# Data brief: density, volume per atom and net spin moment per atom of crystals of three elements

Using PBE in VASP, the density, volume per atom and net spin moment per atom were calculated for 11 crystals of three elements, and the results are tabulated below. Mean atomic masses are taken from the formulae, not from the calculations.

```
crystal                mean atomic mass (u)  density (g/cm³)  volume per atom (Å³)  net moment per atom (μB)
ZrMn4Al8 (I4/mmm)                      40.5            4.738                  14.2                      0.00
Ni2PdPt (I4/mmm)                      104.7           13.076                  13.3                      0.54
CoAuC2 (Amm2)                          70.0            8.473                  13.7                      0.40
Cs6Cr2O5 (Cm)                          75.5            4.617                  27.2                      0.31
SrMnO3 (I4/mcm)                        38.1            5.640                  11.2                      0.00
LiRuF6 (R-3)                           27.7            3.334                  13.8                      0.38
KMnS2 (C2/c)                           39.5            2.640                  24.9                      0.50
AlCoNi (half-Heusler)                  48.2            5.812                  13.8                      0.37
GdYBi2 (R-3m)                         166.0            8.547                  32.3                      1.74
Co3Cu3Sn2 (R3m)                        75.6            9.127                  13.8                      0.41
Ta3Fe3S8 (R-3m)                        69.1            6.432                  17.8                      0.57
```

As a tendency, a higher density goes with a higher mean atomic mass. Compare AlCoNi with Cs6Cr2O5: the density is 5.812 g/cm³ against 4.617 g/cm³, so higher for AlCoNi, while the mean atomic mass of AlCoNi is lower, 48.2 u against 75.5 u.

Density equals mean atomic mass over volume per atom. Cs6Cr2O5 has the heavier atoms, but at 27.2 Å³ per atom, against 13.8 Å³ for AlCoNi, they are spread out enough to make it the less dense. Of the entries, 3 contain manganese. Their mean density is 4.339 g/cm³, compared with 7.427 g/cm³ for the others. CoAuC2 and GdYBi2 have nearly the same density (8.473 g/cm³ and 8.547 g/cm³) but clearly different mean atomic mass: 70.0 u against 166.0 u.

PBE usually gives volumes slightly larger than measured, and so densities slightly too low.